For this report, the effective electron mass and band gap of 12 crystals that contain gallium were calculated with PBE using the unnamed plane-wave code, and the results are collected in the following table.

| crystal | structure | electron mass (mₑ) | band gap (eV) |
|---|---|---|---|
| La2ScGaO6 | P-6m2 | 0.65 | 3.06 |
| Sc3Ga2N5 | C2/m | 0.49 | 1.17 |
| YAlGa2N4 | R3m | 0.32 | 0.88 |
| Al3Ga2BN6 | P3m1 | 0.32 | 2.82 |
| GaInSiGeO7 | P1 | 0.30 | 2.54 |
| GaPb2SbO6 | P4/mmm | 0.21 | 0.50 |
| AlGaInN3 | Cm | 0.13 | 0.96 |
| YGa9In2N12 | P1 | 0.13 | 1.19 |
| AlGa3In2P6 | P3m1 | 0.10 | 0.67 |
| GaIn2BN4 | Pm | 0.10 | 0.46 |
| Ga3InP4 | R3m | 0.09 | 0.88 |
| Ga5As2P3 | R3m | 0.06 | 0.85 |

Of all the crystals in the table, La2ScGaO6 has the largest band gap at 3.06 eV, while GaIn2BN4 has the smallest band gap at 0.46 eV. In most cases, the crystals with a larger band gap are also the ones whose effective electron mass is larger, so the two properties tend to rise together. One exception can be seen when comparing YGa9In2N12 with YAlGa2N4. Although YGa9In2N12 has the larger band gap (1.19 eV against 0.88 eV), its effective electron mass of 0.13 mₑ is smaller than that of YAlGa2N4, which is 0.32 mₑ. Sc3Ga2N5 and YGa9In2N12 have nearly the same band gap (1.17 eV and 1.19 eV), but their effective electron mass differs clearly, being 0.49 mₑ for Sc3Ga2N5 and 0.13 mₑ for YGa9In2N12.